Crystals that contain bismuth, computed band gap and formation energy

Calculations with rev-vdW-DF2 in CP2K 2026.2 gave band gap and formation energy for 10 crystals that contain bismuth. The results are listed below. The mean atomic mass is not a calculated result. It follows from the formula.

```json
[
  {"crystal": "BiI3", "structure": "P-31m", "band gap (eV)": 2.13, "formation energy (eV/atom)": -0.802, "mean atomic mass (u)": 147.4},
  {"crystal": "Bi2Se2IBr", "structure": "Pmn2_1", "band gap (eV)": 1.31, "formation energy (eV/atom)": -0.614, "mean atomic mass (u)": 130.5},
  {"crystal": "Bi4Se4I3Br", "structure": "Pm", "band gap (eV)": 1.28, "formation energy (eV/atom)": -0.589, "mean atomic mass (u)": 134.4},
  {"crystal": "NbBiCl", "structure": "P3m1", "band gap (eV)": 0.00, "formation energy (eV/atom)": -0.477, "mean atomic mass (u)": 112.4},
  {"crystal": "PbBi4Te7", "structure": "P-3m1", "band gap (eV)": 0.22, "formation energy (eV/atom)": -0.296, "mean atomic mass (u)": 161.4},
  {"crystal": "Ge2Bi2Te5", "structure": "R3m", "band gap (eV)": 0.21, "formation energy (eV/atom)": -0.170, "mean atomic mass (u)": 133.5},
  {"crystal": "GeBi2Te3Se", "structure": "R3m", "band gap (eV)": 0.00, "formation energy (eV/atom)": -0.040, "mean atomic mass (u)": 136.1},
  {"crystal": "AuBiS2", "structure": "P3m1", "band gap (eV)": 0.00, "formation energy (eV/atom)": -0.029, "mean atomic mass (u)": 117.5},
  {"crystal": "AuBiTe2", "structure": "P3m1", "band gap (eV)": 0.00, "formation energy (eV/atom)": 0.098, "mean atomic mass (u)": 165.3},
  {"crystal": "WMoBi2I2", "structure": "P-6m2", "band gap (eV)": 0.00, "formation energy (eV/atom)": 0.540, "mean atomic mass (u)": 158.6}
]
```

Crystals with a larger band gap mostly have a lower formation energy. Ge2Bi2Te5 and NbBiCl break the trend. The band gap is larger for Ge2Bi2Te5 (0.21 eV) than for NbBiCl (0.00 eV). The formation energy is higher for Ge2Bi2Te5 (-0.170 eV/atom) than for NbBiCl (-0.477 eV/atom). For the 4 crystals that contain iodine, the band gap averages 1.18 eV. For the remaining crystals it averages 0.07 eV.